Results for crystals that contain oxygen: elastic constant C13, longitudinal speed of sound and mean nearest-neighbour distance

The table lists elastic constant C13, longitudinal speed of sound and mean nearest-neighbour distance for 8 crystals that contain oxygen, calculated with PET-OMAD-S in UPET 0.3.1.

| crystal | structure | C13 (GPa) | longitudinal speed of sound (km/s) | mean nearest-neighbour distance (Å) |
|---|---|---|---|---|
| HfSiO4 | I4_1/amd | 147.35 | 7.24 | 1.7107 |
| LiAlO2 | R-3m | 24.75 | 8.89 | 1.9614 |
| NbGeO4 | I-4m2 | 101.24 | 6.29 | 1.9735 |
| PbTiO3 | P4mm | 71.36 | 4.08 | 1.9951 |
| NaNbO3 | R3c | 64.01 | 6.31 | 1.9978 |
| CdSnO3 | R-3 | 93.24 | 5.22 | 2.0921 |
| Ba2SnO4 | I4/mmm | 67.33 | 5.10 | 2.2249 |
| BaO | NiAs type | 30.83 | 4.15 | 2.7237 |

A larger mean nearest-neighbour distance mostly comes with a lower longitudinal speed of sound. Compare CdSnO3 with PbTiO3: the mean nearest-neighbour distance of CdSnO3 is larger at 2.0921 Å (against 1.9951 Å), but its longitudinal speed of sound of 5.22 km/s is higher than the 4.08 km/s of PbTiO3.